Mean nearest-neighbour distance, formation energy and density of crystals that contain indium from calculation

Calculations with LAK in VASP 6.6.1 provided the mean nearest-neighbour distance, formation energy and density of the 13 crystals that contain indium listed here. Unlike the other columns, the mean atomic mass requires no calculation beyond the formula.

```
crystal    structure  mean nearest-neighbour distance (Å)  formation energy (eV/atom)  density (g/cm³)  mean atomic mass (u)
InSb        wurtzite                                2.900                       -0.33              5.2                 118.3
InBSbAs          R3m                                2.309                        0.10              5.5                  80.6
AlInSbP         P3m1                                2.519                       -0.38              4.3                  73.6
ZnIn2SnN4         Pm                                2.091                       -0.14              6.4                  58.7
Ga3InP4        P-4m2                                2.421                       -0.53              4.2                  56.0
ScIn3N4         P3m1                                2.162                       -0.61              5.8                  55.7
In2O3            R3m                                2.147                       -1.93              6.6                  55.5
YScInN3         P3m1                                2.341                       -1.29              6.1                  48.5
InBP2            R3m                                2.145                        0.07              4.1                  46.9
NbVIn2O8          P2                                1.919                       -2.45              5.8                  41.8
ScInO3           R3m                                2.105                       -2.87              5.2                  41.6
Sc2AlInO6         R3                                1.994                       -3.21              4.8                  32.8
Al2InF9        P-3m1                                1.825                       -3.59              3.5                  28.3
```

- Crystals with a larger mean nearest-neighbour distance mostly have a higher mean atomic mass as well.
- YScInN3 and ZnIn2SnN4 run against this tendency. The mean nearest-neighbour distance is 2.341 Å for YScInN3 and 2.091 Å for ZnIn2SnN4, but the mean atomic mass of YScInN3, 48.5 u, is lower than that of ZnIn2SnN4, 58.7 u.
- The mean nearest-neighbour distance ranges from 1.825 Å for Al2InF9 to 2.900 Å for InSb.